For 8 crystals of three elements I calculated Fermi velocities with PW91. The runs were done in SIESTA, and the results are in the table. Geometries come from an earlier relaxation with PBEsol. Unlike the other columns, mean atomic mass follows from the formula and was not calculated.

| crystal | mean Fermi velocity (×10⁵ m/s) | mean atomic mass (u) |
|---|---|---|
| HfGe2Pb (P-4m2) | 3.9 | 132.7 |
| WMoSi (half-Heusler) | 5.1 | 102.6 |
| TiCoAg2 (P4mm) | 3.4 | 80.6 |
| HfMoN2 (P-6m2) | 4.8 | 75.6 |
| MnCo2Ge (Heusler) | 5.2 | 61.4 |
| Al2CoRu (P4/mmm) | 3.9 | 53.5 |
| InCuO2 (P3m1) | 1.9 | 52.6 |
| CoPdO2 (R-3m) | 4.5 | 49.3 |

Fermi velocity and mean atomic mass show no clear relation in this table. Of all entries, MnCo2Ge has the highest Fermi velocity, at 5.2 ×10⁵ m/s. InCuO2 has the lowest, at 1.9 ×10⁵ m/s.